## Crystals that contain molybdenum: calculated formation energy, density of states near the Fermi level and elastic constant C44

The table below lists 8 crystals that contain molybdenum together with their formation energy, density of states near the Fermi level and elastic constant C44, all of which were calculated with PBEsol in the unnamed code.

\begin{tabular}{lrrr}
\hline
crystal & formation energy (eV/atom) & DOS within 0.2 eV of the Fermi level (states/eV per atom) & C44 (GPa) \\
\hline
TaMoAsC (P3m1) & -0.222 & 0.4 & 210.14 \\
VMo2SiC4 (P3m1) & 0.281 & 0.4 & 74.80 \\
Al3Ru4Mo (I4/mmm) & -0.545 & 0.4 & 110.57 \\
V3Mo5 (Im-3m) & -0.117 & 0.5 & 72.29 \\
VMo7 (P4/mmm) & -0.059 & 0.6 & 101.44 \\
Al5RhWMo (P4/mmm) & -0.162 & 0.7 & 93.27 \\
Rh3Mo (Cu3Au type) & -0.208 & 0.9 & 201.66 \\
AlCu2Mo (F-43m) & 0.186 & 1.0 & 75.81 \\
\hline
\end{tabular}

If we order the crystals by formation energy, we see that those with a higher formation energy mostly have a lower elastic constant C44, though not in every case. AlCu2Mo and V3Mo5 run against this tendency. AlCu2Mo has the higher formation energy (0.186 eV/atom against -0.117 eV/atom), while its elastic constant C44 of 75.81 GPa is higher than the 72.29 GPa of V3Mo5.